Calculated values of the band gap, electron affinity and ionisation energy are reported for 11 films that contain silicon. VASP 6.6.1 was used throughout, with r2SCAN as the method. All calculations were performed on geometries previously relaxed with PBE.

```
crystal	crystal structure	film	band gap (eV)	electron affinity (eV)	ionisation energy (eV)
SiCO4(110)	C222_1	9.0 Å	5.276	4.183	9.46
HfSiO4(110)	I4_1/amd	11.7 Å	5.053	3.209	8.26
SnSiO4(010)	Cmmm	9.8 Å	1.671	5.641	7.31
SiO2(001)	–	8 Å, Si at the surface	3.145	4.053	7.20
MgSiN2(110)	I-42d	9.8 Å	3.059	2.471	5.53
Si5SnC2(010)	Cm	3.6 Å	1.034	4.161	5.19
SiC(10-10)	P6_3mc	10.7 Å, H-capped	2.957	2.225	5.18
Si4GeC3(010)	Cm	8.1 Å	0.690	4.243	4.93
Si2Ge2SnC(010)	Cm	7.4 Å	0.397	4.383	4.78
Si2Ge(010)	Imm2	11.8 Å, H-capped	1.198	3.535	4.73
SiGe5(11-20)	P3m1	8.1 Å, H-capped	1.328	3.348	4.68
```

In most cases, the band gap is larger where the ionisation energy is higher. An exception is found for Si4GeC3(010) and SiGe5(11-20). The ionisation energy of Si4GeC3(010) is higher (4.93 eV against 4.68 eV), yet its band gap is smaller (0.690 eV against 1.328 eV).